**Calculated maximum atomic spin moment, change in volume per atom and distance to the site's neighbours for point defects in crystals that contain selenium**

This table holds calculated maximum atomic spin moment, change in volume per atom and distance to the site's neighbours for 19 point defects in crystals that contain selenium. The method is rVV10, and the program is the unnamed code.

```
crystal      crystal structure                      defect  max. spin moment of an atom (μB)  change in volume (%)  mean distance to neighbours (Å)
WMo3Te6Se2                P3m1  Sb-doped, cell of 48 atoms                              0.10                 1.917                             2.90
TaMnTe2Se2               P-6m2  Mg-doped, cell of 24 atoms                              2.49                 1.737                             2.86
VSe2                 CdI2 type   I-doped, cell of 27 atoms                              0.87                 2.299                             2.82
Sb2Te2Se                  R-3m  Mn-doped, cell of 35 atoms                              3.83                -1.551                             2.78
MoSe2                 P6_3/mmc                    12.5% Ca                              0.42                 3.631                             2.75
V2Mo2Te7Se                P3m1                    16.7% Fe                              1.46                -0.474                             2.66
InSe                  P6_3/mmc   W-doped, cell of 32 atoms                              1.18                -3.178                             2.66
HfSe2                CdI2 type  Re-doped, cell of 54 atoms                              1.86                -0.802                             2.62
NbSe2                 P6_3/mmc   V-doped, cell of 24 atoms                              1.33                -0.405                             2.58
GeSe                      Pnma  Rh-doped, cell of 32 atoms                              0.43                -2.480                             2.57
PtSe2                CdI2 type  Re-doped, cell of 27 atoms                              1.53                 0.738                             2.57
HgSe                    P3_221  Mn-doped, cell of 24 atoms                              4.23                -1.804                             2.53
NbWSe4                   P-6m2  Fe-doped, cell of 24 atoms                              1.65                -0.722                             2.51
Sn2SeS                  Pmn2_1                    12.5% Al                              0.19                -1.956                             2.50
WMoSe3S                 Pmn2_1  Fe-doped, cell of 24 atoms                              2.00                -0.255                             2.49
GaSe                     P-6m2  Co-doped, cell of 32 atoms                              1.74                -1.403                             2.38
SiSe2                     Ibam   V-doped, cell of 36 atoms                              0.97                -0.221                             2.37
Co3Cu3Se2S4               P3m1                    16.7% Cl                              0.70                 1.012                             2.30
In2SeS                  P6_3mc   N-doped, cell of 32 atoms                              0.36                -2.084                             2.19
```

Knowing the maximum atomic spin moment of a crystal in this table tells us little about its change in volume per atom. The maximum atomic spin moment ranges from 0.10 μB for Sb-doped WMo3Te6Se2 up to 4.23 μB for Mn-doped HgSe.